This section reports the maximum zone-centre phonon frequency without LO shift, minimum optical phonon frequency, Fermi velocity and bulk modulus of 10 crystals of space group P-6m2. The values were computed at the PBE level using the unnamed plane-wave code.

| crystal | max. phonon at Γ, no LO shift (cm⁻¹) | min. optical phonon at Γ (cm⁻¹) | mean Fermi velocity (×10⁵ m/s) | bulk modulus (GPa) |
|---|---|---|---|---|
| Pd2SnBi | 174 | 86.62 | 7.74 | 94 |
| HfWSi2 | 390 | 106.82 | 4.30 | 157 |
| InCu2Sb | 215 | 100.98 | 9.71 | 77 |
| RhRu3 | 256 | 122.81 | 5.19 | 296 |
| HfNbN2 | 623 | 131.36 | 4.53 | 282 |
| TaNbN2 | 639 | 141.36 | 4.30 | 326 |
| TaWSi2 | 416 | 127.18 | 4.62 | 195 |
| TiWSi2 | 412 | 158.85 | 4.37 | 169 |
| HfVN2 | 641 | 141.95 | 3.16 | 270 |
| Pd2BiAs | 174 | 76.13 | 8.07 | 102 |

The mean maximum zone-centre phonon frequency without LO shift is 634 cm⁻¹ for the 3 crystals that contain nitrogen. It is 291 cm⁻¹ for all other crystals in the table. Crystals with a higher maximum zone-centre phonon frequency without LO shift tend to have a higher minimum optical phonon frequency as well. The tendency does not hold for HfNbN2 and TiWSi2: HfNbN2 has the higher maximum zone-centre phonon frequency without LO shift, 623 cm⁻¹ against 412 cm⁻¹, but a lower minimum optical phonon frequency, 131.36 cm⁻¹ against 158.85 cm⁻¹.